We look at 16 point defects in crystals that contain rhodium in this table. The maximum shift of a host atom and defect formation energy were calculated with PET-OMat-S, using UPET.

| crystal | crystal structure | defect | max. shift of a host atom (Å) | defect formation energy (eV) |
|---|---|---|---|---|
| ThRh3 | Cu3Au type | Th interstitial, cell of 33 atoms | 0.63 | 0.07 |
| Li2Ga4PtRh | R-3m | C interstitial, cell of 33 atoms | 0.62 | 3.11 |
| BaRh2 | cubic Laves | Ba vacancy, cell of 23 atoms | 0.30 | 2.44 |
| Al4RhIr | I4/mmm | N interstitial, cell of 25 atoms | 0.25 | −0.98 |
| Rh6GePb | P-6m2 | Rh vacancy (site 2 of 2), cell of 23 atoms | 0.23 | 0.70 |
| NiRhAs | P4/nmm | Rh vacancy, cell of 23 atoms | 0.15 | 0.62 |
| RhF3 | R-3c | F vacancy, cell of 31 atoms | 0.13 | 1.67 |
| LiAl2Rh | I4/mmm | Al-on-Li antisite, +2% biaxial strain in the (001) plane, cell of 32 atoms | 0.10 | 0.79 |
| Al3CoPtRh | P4mm | Al vacancy (next to 4 Pt and 4 Rh), cell of 23 atoms | 0.07 | 1.64 |
| Al3Rh2Ru | P4/mmm | Al vacancy (14-fold site), cell of 23 atoms | 0.06 | 3.89 |
| CuRh2Se4 | spinel | Cu-on-Rh antisite, cell of 28 atoms | 0.05 | 1.11 |
| Rh | fcc | H interstitial, cell of 28 atoms | 0.04 | 0.18 |
| CoRh | WC type | Rh-on-Co antisite, +2% biaxial strain in the (0001) plane, cell of 36 atoms | 0.04 | −0.07 |
| YRh2 | cubic Laves | Rh vacancy, cell of 23 atoms | 0.02 | 2.18 |
| PtRh | R-3m | Rh-on-Pt antisite, cell of 32 atoms | 0.02 | −0.09 |
| Rh2P | antifluorite | P vacancy, cell of 23 atoms | 0.01 | 2.66 |

Sort the crystals by the defect formation energy, and the maximum shift of a host atom shows no clear pattern. Each defect is neutral. Its energy is counted for atoms exchanged with the pure elements.